For 11 crystals that contain sulfur, the table gives the net spin moment per atom, degree of spin polarisation near the Fermi level and density of states near the Fermi level as calculated in VASP 6.6.1 at the LDA level. The geometries used here come from earlier relaxations with PBE+D3(BJ). Unlike the other columns, the mean atomic mass is fixed by the formula alone. Keep in mind that such calculations do not show whether a crystal can be made. Some of the crystals listed exist only on paper.

| crystal | structure | net moment per atom (μB) | degree of spin polarisation (%) | mean atomic mass (u) | DOS within 0.2 eV of the Fermi level (states/eV per atom) |
|---|---|---|---|---|---|
| NbFeS4 | P-6m2 | 0.210 | 14 | 46 | 0.7 |
| VSbS4 | P-6m2 | 0.084 | 20 | 50 | 0.7 |
| VSn2S6 | C2/m | 0.091 | 59 | 53 | 0.5 |
| VInSe2S2 | P3m1 | 0.110 | 25 | 65 | 0.7 |
| ZrVSe3S | P3m1 | 0.152 | 28 | 69 | 0.4 |
| Fe2TeS | P2_1/m | 0.250 | 17 | 68 | 0.7 |
| VPbSe3S | P3m1 | 0.180 | 50 | 88 | 0.6 |
| ZrVSe2S2 | Pm | 0.133 | 44 | 61 | 0.6 |
| VMoTe3S | P3m1 | 0.108 | 35 | 94 | 0.6 |
| VS2 | P6_3/mmc | 0.098 | 11 | 38 | 0.9 |
| VS2 | Imma | 0.303 | 33 | 38 | 0.5 |

The density of states near the Fermi level does not follow the net spin moment per atom in any clear way here.